### Calculated net spin moment per atom and formation energy of crystals of space group Pmm2 that contain platinum

The following table gives calculated values of net spin moment per atom and formation energy for 9 crystals of space group Pmm2 that contain platinum. The calculations were carried out in GPAW 26.7.0 at the PBE level. The mean atomic mass in the table is not a result of the calculations but follows directly from the chemical formula.

```json
[
  {"crystal": "FeCoNi2PdPt3", "net moment per atom (μB)": 1.0, "mean atomic mass (u)": 115, "formation energy (eV/atom)": -0.0908},
  {"crystal": "Co2Ni2PdPt3", "net moment per atom (μB)": 0.9, "mean atomic mass (u)": 116, "formation energy (eV/atom)": -0.0295},
  {"crystal": "Co4Ni2Cu5Pt", "net moment per atom (μB)": 0.7, "mean atomic mass (u)": 72, "formation energy (eV/atom)": 0.0713},
  {"crystal": "Fe3Ni4Pd2Pt3", "net moment per atom (μB)": 1.2, "mean atomic mass (u)": 100, "formation energy (eV/atom)": -0.1180},
  {"crystal": "Co4NiCu5Pt2", "net moment per atom (μB)": 0.7, "mean atomic mass (u)": 84, "formation energy (eV/atom)": 0.0532},
  {"crystal": "MnNi4PdPt2", "net moment per atom (μB)": 0.9, "mean atomic mass (u)": 98, "formation energy (eV/atom)": -0.1001},
  {"crystal": "CoNi3PdPt3", "net moment per atom (μB)": 0.7, "mean atomic mass (u)": 116, "formation energy (eV/atom)": -0.0498},
  {"crystal": "MnCoNi3Pt3", "net moment per atom (μB)": 1.1, "mean atomic mass (u)": 109, "formation energy (eV/atom)": -0.1408},
  {"crystal": "Fe2Co2Ni7Pt", "net moment per atom (μB)": 1.1, "mean atomic mass (u)": 70, "formation energy (eV/atom)": -0.0634}
]
```

The net spin moment per atom and the formation energy broadly move in opposite directions, so that crystals whose net spin moment per atom is larger usually have a lower formation energy. One pair that departs from this trend is Fe2Co2Ni7Pt and MnNi4PdPt2. Although the net spin moment per atom of Fe2Co2Ni7Pt is larger (1.1 μB compared with 0.9 μB), its formation energy of -0.0634 eV/atom is higher than the -0.1001 eV/atom found for MnNi4PdPt2. At the upper end of the formation energy values stands Co4Ni2Cu5Pt with 0.0713 eV/atom, and at the lower end stands MnCoNi3Pt3 with -0.1408 eV/atom.